# Crystals of space group R-3m: volume per atom, formation energy and density of states near the Fermi level

This table holds volume per atom, formation energy and density of states near the Fermi level for 10 crystals of space group R-3m. The values come from PBEsol calculations run in VASP 6.6.1.

| crystal | volume per atom (Å³) | formation energy (eV/atom) | DOS within 0.2 eV of the Fermi level (states/eV per atom) |
|---|---|---|---|
| CoNi6Pt | 11.151 | 0.0874 | 1.601 |
| Co6HgSn | 12.666 | 0.2502 | 1.436 |
| Co5Cu3 | 10.739 | 0.1460 | 1.092 |
| Al2Co2Ag | 13.299 | -0.0280 | 0.905 |
| Fe3Mo3Sn2 | 14.610 | 0.1690 | 0.812 |
| Ti2N | 12.195 | -1.4106 | 0.789 |
| Rh2W2C | 12.842 | -0.0664 | 0.782 |
| Al2Fe3Mo3 | 13.025 | -0.0771 | 0.698 |
| Hf3Mo2N5 | 10.736 | -1.3248 | 0.431 |
| Ga2CO | 10.232 | -0.2240 | 0.135 |

There is a tendency for the formation energy to be higher in crystals whose density of states near the Fermi level is higher. An exception appears with CoNi6Pt (density of states near the Fermi level 1.601 states/eV per atom, formation energy 0.0874 eV/atom) and Fe3Mo3Sn2 (density of states near the Fermi level 0.812 states/eV per atom, formation energy 0.1690 eV/atom): the crystal with the higher density of states near the Fermi level, CoNi6Pt, has the lower formation energy. We find a further exception in Ti2N and Al2Fe3Mo3. Here Ti2N has the higher density of states near the Fermi level, 0.789 states/eV per atom versus 0.698 states/eV per atom, while its formation energy of -1.4106 eV/atom is lower than the value of -0.0771 eV/atom for Al2Fe3Mo3. The 4 crystals that contain cobalt have a mean density of states near the Fermi level of 1.258 states/eV per atom. The others average 0.608 states/eV per atom. With a density of states near the Fermi level of 0.789 states/eV per atom for Ti2N and 0.782 states/eV per atom for Rh2W2C, the two are close in density of states near the Fermi level. Their formation energies, -1.4106 eV/atom and -0.0664 eV/atom, are clearly apart. The density of states near the Fermi level ranges from 0.135 states/eV per atom for Ga2CO up to 1.601 states/eV per atom for CoNi6Pt.